**Crystals that contain aluminium: density of states near the Fermi level, degree of spin polarisation near the Fermi level and net spin moment per atom**

For 10 crystals that contain aluminium I calculated the density of states near the Fermi level, degree of spin polarisation near the Fermi level and net spin moment per atom with PBE, using SIESTA, and collected the results below. All structures come from an earlier relaxation with PBEsol.

| crystal | structure | DOS within 0.2 eV of the Fermi level (states/eV per atom) | degree of spin polarisation (%) | net moment per atom (μB) |
|---|---|---|---|---|
| Al5CoCuPt2Ir | Pm | 0.321 | 2 | 0.04 |
| Al5CoNi2CuIr | Pm | 0.363 | 0 | 0.03 |
| MnAlPt2 | Heusler | 0.472 | 17 | 1.05 |
| Al3FeCo2Ni2 | I4mm | 0.487 | 15 | 0.64 |
| Mn4AlGaC2 | P-6m2 | 0.599 | 16 | 0.87 |
| Al3CoPt4 | P3m1 | 0.619 | 25 | 0.15 |
| Al3CoIr4 | P3m1 | 0.620 | 6 | 0.12 |
| AlCo2Rh | Immm | 0.965 | 65 | 0.89 |
| AlCoNiPt | Pmmm | 1.006 | 66 | 0.45 |
| AlNi6Pd | P4/mmm | 1.281 | 54 | 0.27 |

Of all the crystals here, Al5CoCuPt2Ir has the lowest density of states near the Fermi level, 0.321 states/eV per atom, and AlNi6Pd the highest, 1.281 states/eV per atom. Crystals with a higher density of states near the Fermi level mostly have a higher degree of spin polarisation near the Fermi level as well, though not in every case. Compare Al3CoIr4 and MnAlPt2: Al3CoIr4 has a density of states near the Fermi level of 0.620 states/eV per atom and MnAlPt2 one of 0.472 states/eV per atom, so Al3CoIr4 has the higher density of states near the Fermi level. Its degree of spin polarisation near the Fermi level is lower, though: 6 % for Al3CoIr4, 17 % for MnAlPt2. Splitting the table: 3 crystals contain iridium, and their mean density of states near the Fermi level is 0.435 states/eV per atom, against 0.776 states/eV per atom for the remaining ones. One caveat: these calculations say nothing about whether every crystal here can be made, and some are known only on paper.